# Calculated volume per atom, minimum optical phonon frequency, density and maximum zone-centre phonon frequency without LO shift for crystals of three elements

Logged here are 17 crystals of three elements with their volume per atom, minimum optical phonon frequency, density and maximum zone-centre phonon frequency without LO shift, computed at the PBEsol level using GPAW.

| crystal | volume per atom (Å³) | min. optical phonon at Γ (cm⁻¹) | density (g/cm³) | max. phonon at Γ, no LO shift (cm⁻¹) |
|---|---|---|---|---|
| SiTeH2 (P4/mmm) | 15.44 | 43 | 4.24 | 1310 |
| MgAs2O6 (P-42_1m) | 9.96 | 85 | 5.00 | 886 |
| MgSiO3 (R32) | 8.79 | 219 | 3.79 | 812 |
| TaBeSi (P6_3/mmc) | 12.67 | 113 | 9.53 | 723 |
| TaMoC2 (Imm2) | 10.73 | 203 | 11.65 | 640 |
| NaBrF2 (R-3m) | 18.34 | -79 | 3.19 | 490 |
| SrCa3O4 (C2/m) | 14.45 | 141 | 3.91 | 467 |
| InCuF4 (C2/m) | 14.06 | 26 | 5.01 | 462 |
| CoPtSi4 (P4/mmm) | 14.16 | 133 | 7.16 | 417 |
| NbAl5Ni4 (P4/mmm) | 12.67 | 91 | 6.06 | 361 |
| CoRuSi (half-Heusler) | 13.45 | 245 | 7.74 | 314 |
| Pd2SiGe (P4/mmm) | 14.77 | 62 | 8.81 | 297 |
| Ga2HgSe4 (I-4) | 25.47 | 49 | 6.11 | 267 |
| TlSbS2 (R-3m) | 24.70 | 48 | 6.56 | 236 |
| TiTaNb2 (P4mm) | 17.23 | 94 | 9.99 | 232 |
| Ta2HgMo (Heusler) | 17.50 | 117 | 15.62 | 188 |
| BaCdPt (P-6m2) | 27.97 | 52 | 8.80 | 154 |

Of the crystals listed, BaCdPt has the largest volume per atom, at 27.97 Å³, whilst MgSiO3 has the smallest, at 8.79 Å³. By and large, the volume per atom falls as the maximum zone-centre phonon frequency without LO shift rises. Crystals whose maximum zone-centre phonon frequency without LO shift is higher tend to have a volume per atom that is smaller. It does not hold for SiTeH2 against NbAl5Ni4: maximum zone-centre phonon frequency without LO shift 1310 cm⁻¹ against 361 cm⁻¹, but volume per atom 15.44 Å³ against 12.67 Å³, so the volume per atom of SiTeH2 is larger.

In the table below, any negative phonon frequency is an imaginary one. Where one appears, the structure is not stable as it stands.